# Crystals of space group P-43m: calculated density, estimated Vickers hardness and minimum optical phonon frequency

Listed below are 14 crystals of space group P-43m together with their density, estimated Vickers hardness and minimum optical phonon frequency. These quantities were computed at the MACE-MPA-0 level, and MACE was used for all calculations.

| crystal | density (g/cm³) | estimated Vickers hardness (GPa) | min. optical phonon at Γ (cm⁻¹) |
|---|---|---|---|
| B4PN3 | 3.167 | 15.5 | 367.16 |
| Al4AsP3 | 2.689 | 6.5 | 125.70 |
| InB3P4 | 3.805 | 6.5 | 133.18 |
| Si7Sn | 2.946 | 6.0 | 105.28 |
| GeSn4C3 | 6.312 | 5.8 | 94.55 |
| Ge7Sn | 5.274 | 4.9 | 65.04 |
| GaIn3P4 | 4.431 | 4.7 | 69.90 |
| Sn5C3 | 6.419 | 4.7 | 89.09 |
| Al4SbAs3 | 3.814 | 4.6 | 86.99 |
| Al4Sb3P | 3.850 | 4.4 | 71.77 |
| Ga4Sb3P | 5.138 | 4.2 | 59.96 |
| GaIn3As4 | 5.249 | 3.4 | 54.33 |
| GaIn3Sb4 | 5.434 | 2.9 | 44.02 |
| In4Sb3P | 5.295 | 2.7 | 43.96 |

A higher estimated Vickers hardness is generally accompanied by a higher minimum optical phonon frequency, although the trend is not strict. A deviation is observed for Ge7Sn compared with Al4SbAs3. Its estimated Vickers hardness is higher (4.9 GPa against 4.6 GPa), but its minimum optical phonon frequency (65.04 cm⁻¹) is lower than that of Al4SbAs3 (86.99 cm⁻¹). Down the group, the estimated Vickers hardness decreases monotonically: Al4Sb3P 4.4 GPa, Ga4Sb3P 4.2 GPa, In4Sb3P 2.7 GPa.